We consider 15 crystals of three elements. Their formation energy and density were calculated with CP2K at the PBE level and are listed below.

\begin{tabular}{lrrr}
\hline
crystal & structure & formation energy (eV/atom) & density (g/cm³) \\
\hline
TaNO & P2\_1/c & -2.02 & 10.91 \\
NbMoO5 & Amm2 & -2.22 & 4.61 \\
SrTiO3 & P4mm & -3.16 & 4.91 \\
HfTi3O8 & P-4m2 & -3.05 & 6.01 \\
In6SbAs5 & P3m1 & -0.21 & 5.29 \\
Mn2TeSe & P4/mmm & -0.28 & 5.80 \\
YNiC2 & Amm2 & -0.40 & 5.81 \\
ZrSiO4 & I-4m2 & -2.79 & 4.31 \\
Ti2CN & P3m1 & -1.36 & 5.10 \\
WGeO5 & Pmma & -1.68 & 6.26 \\
Si2Ge3Pb & P3m1 & 0.19 & 5.21 \\
KTaO3 & cubic perovskite & -2.74 & 6.94 \\
Hf2SN2 & P-3m1 & -1.88 & 9.74 \\
TaCo6Ge6 & P6/mmm & -0.12 & 9.46 \\
GaIn3O6 & R-3 & -1.54 & 6.46 \\
\hline
\end{tabular}

Sorting the crystals by formation energy gives no recognizable order in the density. It is usual for PBE to give slightly larger volumes than are measured, and correspondingly slightly lower densities.